Below are r2SCAN values of formation energy, density and effective hole mass for 6 crystals that contain tin, all calculated with the unnamed code.

\begin{tabular}{lrrrr}
\hline
crystal & structure & formation energy (eV/atom) & density (g/cm³) & hole mass (mₑ) \\
\hline
Cd2SiSnP4 & I-4 & -0.23 & 4.411 & 0.32 \\
Si2Ge3Sn & Cc & 0.04 & 4.632 & 0.13 \\
ZrSnO3 & P4mm & -2.59 & 5.918 & 0.55 \\
SiGeSn2O8 & Immm & -2.01 & 6.290 & 1.37 \\
CdSnPb2Se4 & R3m & -0.60 & 7.328 & 0.25 \\
Ti3SnPb2O9 & P-3m1 & -2.46 & 7.492 & 0.45 \\
\hline
\end{tabular}

The formation energy is highest for Si2Ge3Sn, at 0.04 eV/atom, and lowest for ZrSnO3, at -2.59 eV/atom. Crystals with a larger effective hole mass tend to have a lower formation energy.

Compared with CdSnPb2Se4, Cd2SiSnP4 has a larger effective hole mass (0.32 mₑ versus 0.25 mₑ) and yet a higher formation energy (-0.23 eV/atom versus -0.60 eV/atom). The 3 crystals that contain oxygen have a mean formation energy of -2.35 eV/atom, the others one of -0.26 eV/atom.